# Results for crystals that contain arsenic: volume per atom, estimated Vickers hardness and formation energy

The table below lists the volume per atom, estimated Vickers hardness and formation energy of 16 crystals that contain arsenic, all calculated with PET-MAD-S 1.6 in UPET.

| crystal | volume per atom (Å³) | estimated Vickers hardness (GPa) | formation energy (eV/atom) |
|---|---|---|---|
| InBSbAs (Pm) | 22.857 | 4.76 | 0.22 |
| In2BSb2As (Pm) | 26.527 | 4.10 | 0.09 |
| B4SbAs2P (R3m) | 14.260 | 17.06 | -0.02 |
| B4SbAsP2 (Pmm2) | 13.585 | 18.62 | -0.11 |
| Al2Ga2B3As7 (I-4m2) | 18.662 | 9.42 | -0.16 |
| Ga2InAsN2 (Imm2) | 15.956 | 6.49 | -0.22 |
| Ga3In2As3N2 (C2) | 19.330 | 7.15 | -0.28 |
| In5Sb2As3 (Cm) | 30.876 | 3.48 | -0.31 |
| In4SbAs2P (P-42m) | 29.240 | 3.58 | -0.31 |
| Al3GaSb2As2 (Cmm2) | 26.029 | 5.02 | -0.38 |
| Ga8Sb2As3P3 (Pm) | 23.225 | 6.22 | -0.38 |
| AlIn2AsN2 (Imm2) | 17.258 | 6.87 | -0.39 |
| Al5In2Sb3AsP3 (Cm) | 25.709 | 4.93 | -0.40 |
| Al5Sb2As2P (Cm) | 24.858 | 5.37 | -0.46 |
| Ga4AsP3 (P-43m) | 20.847 | 7.07 | -0.49 |
| AlGa2AsN2 (C222_1) | 14.301 | 11.47 | -0.50 |

Of all the entries, B4SbAsP2 reaches the highest estimated Vickers hardness (18.62 GPa), while In5Sb2As3 has the lowest estimated Vickers hardness (3.48 GPa). Crystals with a larger volume per atom tend to have a lower estimated Vickers hardness, though not necessarily without exceptions. One departure concerns Ga3In2As3N2 and Ga2InAsN2. With 19.330 Å³, Ga3In2As3N2 has a larger volume per atom than Ga2InAsN2 with 15.956 Å³, but its estimated Vickers hardness is higher: 7.15 GPa compared with 6.49 GPa. The 8 crystals that contain indium have a mean estimated Vickers hardness of 5.17 GPa, compared with 10.03 GPa for the rest.